This table gives calculated values of the density, shear modulus and bulk modulus for 6 crystals of space group R3m. The calculations used r2SCAN+D3(BJ) and were carried out in the unnamed code. Unlike the other quantities, the mean atomic mass is determined by the formula alone and was not calculated.

```
crystal    density (g/cm³)  shear modulus (GPa)  bulk modulus (GPa)  mean atomic mass (u)
Bi2Se3                 7.4                 18.1               33.33                   131
In2TeSe                5.6                 14.1               23.97                   109
ScSbTeSe2              5.5                 25.1               39.00                    90
Ga2TeSe                5.2                 18.3               27.99                    87
GaSe                   5.0                 19.7               31.15                    74
Al2TeSe                3.9                 17.0               27.04                    65
```

The values of the shear modulus span the interval between 14.1 GPa, found for In2TeSe, and 25.1 GPa, found for ScSbTeSe2. As a rule, though with some deviations, the crystals whose bulk modulus is higher are also those whose shear modulus is higher. One deviation concerns Bi2Se3 and Ga2TeSe. The bulk modulus is higher for Bi2Se3, at 33.33 GPa against 27.99 GPa, but the shear modulus of Bi2Se3, 18.1 GPa, is lower than that of Ga2TeSe, 18.3 GPa. Descending one group of the periodic table in a single element gives the series Al2TeSe 17.0 GPa, Ga2TeSe 18.3 GPa, In2TeSe 14.1 GPa, along which the shear modulus shows no uniform trend.